Volume per atom and density of crystals of three elements

Collected here are 10 crystals of three elements together with their volume per atom and density, as calculated in VASP with PBE. The mean atomic mass in the table is not a result of the calculations but follows directly from the formula.

| crystal | structure | volume per atom (Å³) | density (g/cm³) | mean atomic mass (u) |
|---|---|---|---|---|
| GeBi5O | P4/nmm | 27.0 | 9.96 | 161.9 |
| SrAgI3 | P4/mmm | 40.9 | 4.68 | 115.2 |
| Ge4Bi2O | C2/m | 22.2 | 7.75 | 103.5 |
| Cd4Se3S | I-42m | 28.9 | 5.16 | 89.8 |
| ZnSb2C | P-4m2 | 22.5 | 5.92 | 80.2 |
| Ni2Te2O | I4/mmm | 17.7 | 7.29 | 77.7 |
| ZnAs2C | P3m1 | 17.8 | 5.29 | 56.8 |
| KCaZn4 | I4/mmm | 25.9 | 3.64 | 56.8 |
| TaAlO4 | C2/m | 12.1 | 6.22 | 45.3 |
| Cr2MoSi6 | C222 | 12.5 | 5.44 | 40.9 |

Of the crystals in the table, SrAgI3 has the largest volume per atom, at 40.9 Å³, while TaAlO4 has the smallest, at 12.1 Å³. Crystals with a larger volume per atom tend to have a higher mean atomic mass as well. KCaZn4 and Ge4Bi2O provide a counterexample. The volume per atom of KCaZn4 is larger (25.9 Å³ against 22.2 Å³), but the mean atomic mass of KCaZn4 is lower (56.8 u against 103.5 u).